The following table gives calculated values of minimum direct gap, mean nearest-neighbour distance and ionisation energy for 14 single layers. All values were obtained with WC in GPAW.

```
crystal,minimum direct gap (eV),mean nearest-neighbour distance (Å),ionisation energy (eV)
GeO,2.106,2.0711,5.57
PdS2,1.668,2.1730,5.58
PdSe2,1.478,2.4075,5.43
HfPtS4,1.073,2.4338,6.00
ZrPtS4,0.991,2.4391,5.94
HfSnS4,0.957,2.5423,6.53
ZrPtSnSe6,1.022,2.5648,5.67
PdTe2,1.308,2.5829,5.19
K2O,0.869,2.6053,1.67
Sb2S3,0.945,2.6955,5.80
SnSe2,1.101,2.7098,5.97
Cs2O,1.358,2.8241,1.86
Tl2S,1.450,2.8707,4.74
PbI2,2.792,3.2151,6.31
```

In these data, knowledge of the ionisation energy gives little indication of the mean nearest-neighbour distance. With an ionisation energy of 5.57 eV, GeO closely matches ZrPtSnSe6 (5.67 eV), but the mean nearest-neighbour distance of GeO, 2.0711 Å, is clearly distinct from the 2.5648 Å of ZrPtSnSe6. Within this set, the largest mean nearest-neighbour distance belongs to PbI2 (3.2151 Å), while the smallest mean nearest-neighbour distance is found for GeO (2.0711 Å).